Crystals that contain phosphorus: formation energy and density of states near the Fermi level

The table lists formation energy and density of states near the Fermi level for 13 crystals that contain phosphorus. All values were calculated with PBEsol in VASP 6.6.1.

\begin{tabular}{lrrr}
\hline
crystal & structure & formation energy (eV/atom) & DOS within 0.2 eV of the Fermi level (states/eV per atom) \\
\hline
Ba2Hf2P3I3 & P-6m2 & -0.9942 & 0.238 \\
V2PC & P6\_3/mmc & -0.7994 & 0.436 \\
Mg4P2Se & P4/mmm & -0.5165 & 0.433 \\
BaRh2AsP & I4mm & -0.9427 & 0.623 \\
Hg2PBr & R3m & -0.1344 & 0.133 \\
Au2SiSbP & Amm2 & 0.2030 & 0.387 \\
Hf3Ru3As2P & P-6 & -0.9376 & 0.557 \\
InSb2P3 & P-6m2 & 0.2089 & 0.346 \\
La2P & I4/mmm & -1.0049 & 1.255 \\
AlSbP2Cl2 & P2/m & -0.3217 & 0.240 \\
Ru2P & antifluorite & -0.3328 & 1.218 \\
YMg2PO2 & I4/mmm & -2.2538 & 0.019 \\
V2SiP2S2 & P-6m2 & -0.3674 & 0.458 \\
\hline
\end{tabular}

The formation energy and the density of states near the Fermi level vary independently of each other in this set, as far as can be seen. La2P has the highest density of states near the Fermi level in the table, at 1.255 states/eV per atom. YMg2PO2 has the lowest, at 0.019 states/eV per atom.